### Survey of effective hole mass and band gap across single layers

The table lists 7 single layers with their effective hole mass and band gap. All values were calculated with vdW-DF-cx in SIESTA 5.4.2. Before these calculations, all structures were relaxed with PBE+D3(BJ).

| crystal | hole mass (mₑ) | band gap (eV) |
|---|---|---|
| Bi2Te3 | 0.472 | 1.147 |
| ZrHfS4 | 0.245 | 1.028 |
| BiSbTeSe2 | 0.470 | 0.975 |
| Hf3SeS5 | 0.226 | 0.935 |
| Bi2Sb2Te5Se | 0.249 | 0.919 |
| Hf3Se2S4 | 0.211 | 0.817 |
| Sc2Te3 | 0.160 | 0.467 |

The effective hole mass spans a range from 0.160 mₑ for Sc2Te3 to 0.472 mₑ for Bi2Te3. The effective hole mass and the band gap tend to rise together. Where the effective hole mass is larger, the band gap is mostly larger too. Compare BiSbTeSe2 and ZrHfS4. The effective hole mass of BiSbTeSe2 is larger, at 0.470 mₑ against 0.245 mₑ. Yet its band gap is smaller: 0.975 eV against 1.028 eV. The mean effective hole mass is 0.397 mₑ among the 3 crystals that contain bismuth. It is 0.210 mₑ among all other entries.